This table lists the basal-plane Drude plasma energy and Grüneisen parameter of 17 crystals of the CsCl type. All values were calculated with PBEsol in VASP.

```
crystal  basal-plane Drude plasma energy (eV)  Grüneisen parameter at 300 K
ZnAu                                     9.48                          3.46
TaNb                                     9.18                          1.74
CdAg                                     9.17                          2.87
MgAu                                     8.86                          2.34
NbMo                                     8.53                          1.60
AlRu                                     7.78                          1.83
InPd                                     7.78                          2.95
LiAg                                     7.66                          1.92
AlNi                                     7.24                          1.92
CuPd                                     5.97                          2.17
SrHg                                     5.17                          1.70
BaHg                                     5.10                          1.54
TiRu                                     5.00                          1.68
HfRu                                     4.54                          1.67
AlCo                                     4.07                          1.67
TiFe                                     3.81                          1.53
ScAl                                     3.49                          1.55
```

Compare the basal-plane Drude plasma energy with the Grüneisen parameter. On the whole, a higher basal-plane Drude plasma energy comes with a larger Grüneisen parameter. Compare NbMo with CuPd. The basal-plane Drude plasma energy is 8.53 eV for NbMo and 5.97 eV for CuPd. By the tendency, you would expect the opposite of what we find: the Grüneisen parameter of NbMo is smaller, 1.60 against 2.17.